# Formation energy and mean nearest-neighbour distance of crystals with the spinel structure

For 11 crystals with the spinel structure, we compute the formation energy and mean nearest-neighbour distance with PBEsol, using Quantum ESPRESSO 7.5, and collect the results in the table below.

| crystal | formation energy (eV/atom) | mean nearest-neighbour distance (Å) |
|---|---|---|
| NaTi2O4 | −2.8339 | 2.0263 |
| Zr2CuSe4 | −1.1163 | 2.4426 |
| Mg2SiO4 | −2.8546 | 1.7846 |
| Mg2SnO4 | −2.3191 | 2.0055 |
| Mg2GeO4 | −2.4174 | 1.8697 |
| ZnRh2O4 | −0.9695 | 2.0080 |
| Cr2CdSe4 | −0.5064 | 2.5280 |
| Mg2SiSe4 | −0.7814 | 2.4191 |
| LiAg2F4 | −1.4754 | 2.0317 |
| ZnGa2O4 | −1.8659 | 1.9779 |
| Sc2CdS4 | −1.6103 | 2.5188 |

At 2.5280 Å, the mean nearest-neighbour distance of Cr2CdSe4 is the largest mean nearest-neighbour distance in the table. The smallest mean nearest-neighbour distance belongs to Mg2SiO4, with 1.7846 Å. As a rule, the table shows a larger mean nearest-neighbour distance for crystals whose formation energy is higher. ZnRh2O4 does not follow this trend. Its formation energy is higher than that of Sc2CdS4 (−0.9695 eV/atom against −1.6103 eV/atom), but its mean nearest-neighbour distance is smaller (2.0080 Å against 2.5188 Å). We see a steady rise of the mean nearest-neighbour distance along Mg2SiO4 1.7846 Å, Mg2GeO4 1.8697 Å, Mg2SnO4 2.0055 Å, where each step swaps one element for the next heavier member of its group.